Crystals of 5 elements: calculated band gap and volume per atom

Below are band gap and volume per atom of 7 crystals of 5 elements. They come from PBEsol calculations run in Quantum ESPRESSO. The mean atomic mass column is derived from the formula alone.

```
crystal                mean atomic mass (u)  band gap (eV)  volume per atom (Å³)
Ti2Al2NiCu2Pt (P-4m2)                    66           0.00                  13.4
Ni2Pd2PtRuSi3 (Amm2)                     79           0.00                  12.9
Ga2Cd4AgAuO8 (C2)                        64           0.00                  14.8
MgZn2Cd2HgO6 (Cm)                        56           0.00                  14.0
Ga2In4Sb2AsP3 (Cm)                       84           0.00                  26.7
MgAlGa3CdO8 (R3m)                        36           2.53                  10.8
KBe2BO3F2 (R32)                          17           6.22                  11.8
```

Ga2In4Sb2AsP3 has the largest volume per atom in the table, at 26.7 Å³. MgAlGa3CdO8 has the smallest, at 10.8 Å³. As a tendency, a larger volume per atom goes with a smaller band gap.

The tendency does not hold for KBe2BO3F2 and MgAlGa3CdO8. KBe2BO3F2 has a larger volume per atom (11.8 Å³ vs. 10.8 Å³). Its band gap is nonetheless larger (6.22 eV vs. 2.53 eV). The 4 crystals that contain oxygen have a mean volume per atom of 12.9 Å³. The others average 17.7 Å³.

Measured band gaps are usually larger than those from PBEsol. Some of these crystals exist only on paper. Calculations like these cannot show which of them can be made.